GPAW was used with HSE06@PBE to calculate the band gaps of the 15 crystals that contain aluminium tabulated below. All structures were relaxed with PBEsol in an earlier step, and were not relaxed again for these calculations. Unlike the other columns, the mean atomic mass comes straight from the composition and involves no calculation of the crystal.

```
crystal     structure  band gap (eV)  mean atomic mass (u)
AlGa2Sb3         P3m1           0.90                    89
Al4Sb2AsP        Pmm2           1.26                    57
Al3GaSb4        I-42m           1.38                    80
Al4Sb3P         I-42m           1.64                    63
Al4O5            Cmcm           1.83                    21
Al4GaInAs6       C222           1.97                    62
Al5As4P           I-4           2.12                    47
Al3AsP2          Imm2           2.15                    36
AlGa2In2P5         Cm           2.15                    55
AlGa7P8         P-4m2           2.20                    48
Ga3AlN4         P-4m2           3.57                    37
AlGaO3           Pnma           4.46                    29
Al4SnPbO8          Pm           4.62                    40
LuAl2InO6          R3           4.78                    44
Al2O3            C2/m           6.49                    20
```

Al2O3 has the largest band gap of all entries, at 6.49 eV. At the other end is AlGa2Sb3, with 0.90 eV. Crystals with a larger band gap generally have a lower mean atomic mass, although the pattern is not without exceptions. One counter-example is AlGa7P8, whose band gap of 2.20 eV is larger than the 1.83 eV of Al4O5. Even so, its mean atomic mass is higher, at 48 u compared with 21 u.